The table below lists densities of states near the Fermi level for 11 crystals that contain platinum, calculated with PW91 in FLEUR. Before these calculations, the structures were relaxed with PBE, which is not the method used here. Mean atomic masses follow from the formulas alone and are not part of the computed results.

```
crystal      structure  DOS within 0.2 eV of the Fermi level (states/eV per atom)  mean atomic mass (u)
LiPdPt6         P4/mmm                                                       1.06                   160
MnFePt6         P4/mmm                                                       0.83                   160
Cu2Pt3           P-3m1                                                       1.33                   142
TiPt         CsCl type                                                       1.46                   121
Fe3Pt       Cu3Au type                                                       1.13                    91
Co2PdPtGe4          Pm                                                       0.33                    89
Ni2PdPtGe4          Pm                                                       0.31                    89
Pd3PtSi4            Pm                                                       0.29                    78
FePtB2            Amm2                                                       0.39                    68
Ni2PdPtSi4          Pm                                                       0.27                    66
CoPtRuSi6         P3m1                                                       0.36                    58
```

As a tendency, the crystals whose mean atomic mass is higher also show a higher density of states near the Fermi level. An exception is found in Pd3PtSi4 and CoPtRuSi6: the mean atomic mass of Pd3PtSi4 is higher (78 u against 58 u), but its density of states near the Fermi level of 0.29 states/eV per atom is lower than the 0.36 states/eV per atom of CoPtRuSi6. For the 3 entries that contain silicon, the mean density of states near the Fermi level comes to 0.31 states/eV per atom. The rest of the table averages 0.85 states/eV per atom.